Here are 15 crystals of space group Cmmm with their density, formation energy and mean nearest-neighbour distance. The values come from WC calculations run in SIESTA.

```
crystal     density (g/cm³)  formation energy (eV/atom)  mean nearest-neighbour distance (Å)
W2MoS9                  3.8                     -0.1954                               2.3204
Na2ScTe2F               4.0                     -1.5721                               2.5855
HfTi3S8                 4.0                     -1.4541                               2.3686
W2MoSe9                 5.1                      0.2127                               2.4541
ZrTiSe4                 5.2                     -1.1267                               2.5512
W2MoO9                  5.6                     -2.1897                               1.9029
BaSr2Zr3O9              5.7                     -3.5617                               2.2308
La3Sc2TiO9              6.0                     -3.4817                               2.1082
Mn3Zn4Ni                8.1                     -0.0295                               2.5684
FeCo3                   9.0                      0.0261                               2.4716
Nb3Ag                   9.2                      0.0515                               2.7709
HfNb5N6                 9.3                     -1.5152                               2.1865
Mn3Zn4Pt                9.7                     -0.1297                               2.6234
NbRe3                  17.6                      0.0929                               2.6870
Au7Pd                  18.1                     -0.0278                               2.8496
```

The formation energy ranges from -3.5617 eV/atom for BaSr2Zr3O9 up to 0.2127 eV/atom for W2MoSe9. Broadly, the crystals with a larger mean nearest-neighbour distance are the ones with a higher formation energy, though there are exceptions. Mn3Zn4Pt doesn't fit that tendency. Its mean nearest-neighbour distance is larger than that of W2MoSe9 (2.6234 Å against 2.4541 Å), yet its formation energy is lower (-0.1297 eV/atom against 0.2127 eV/atom). Down one group of the periodic table, W2MoO9 -2.1897 eV/atom, W2MoS9 -0.1954 eV/atom, W2MoSe9 0.2127 eV/atom, the formation energy climbs at each step. Taking the 3 crystals that contain oxygen as one group, their mean formation energy is -3.0777 eV/atom, while the other crystals average -0.4723 eV/atom.

Keep in mind that calculations like these don't tell you whether all of these crystals can actually be made. Some of them exist only on paper.